I've put the volume per atom and lattice parameter c of 17 crystals of space group Pmc2_1 into the table below. The figures come from WC calculations run in SIESTA. The mean atomic mass isn't a calculated result, of course: it follows directly from the formula.

```
crystal   volume per atom (Å³)  mean atomic mass (u)   c (Å)
HfTiO4                    17.8                    48  5.9714
GaAlP2                    20.7                    40  6.3700
Ni3PtGe4                  14.1                    83  5.5137
Ni2SiGe                   12.6                    55  5.2780
FeCoB2                     7.7                    34  5.2198
Pt2SiGe                   15.8                   123  5.7092
Pd2SiGe                   15.4                    78  5.7212
AlGaAsP                   21.9                    51  6.4917
ZnCdO2                    13.7                    52  5.4188
ZnGeO2                    14.7                    43  5.0399
FePtB2                     9.2                    68  5.6217
GaAlAs2                   23.2                    62  6.6222
FeNiB2                     7.8                    34  5.2086
Zn3MoN4                   12.4                    44  5.3474
MgZnO2                    12.0                    30  5.1363
ZrTiO4                    18.0                    34  5.9896
WMoN2                     10.0                    77  5.6808
```

The volume per atom is largest for GaAlAs2, at 23.2 Å³, and smallest for FeCoB2, at 7.7 Å³. In most cases a larger volume per atom goes with a larger lattice parameter c, although there are exceptions. There are exceptions, such as ZnGeO2 compared with FePtB2. The volume per atom is larger for ZnGeO2, at 14.7 Å³ rather than 9.2 Å³, and yet the lattice parameter c is smaller, at 5.0399 Å rather than 5.6217 Å. Down the group, the volume per atom climbs step by step: Ni2SiGe 12.6 Å³, Pd2SiGe 15.4 Å³, Pt2SiGe 15.8 Å³. Split the table into the 3 crystals that contain gallium and the rest, and the mean volume per atom is 21.9 Å³ in the first group and 12.9 Å³ in the second.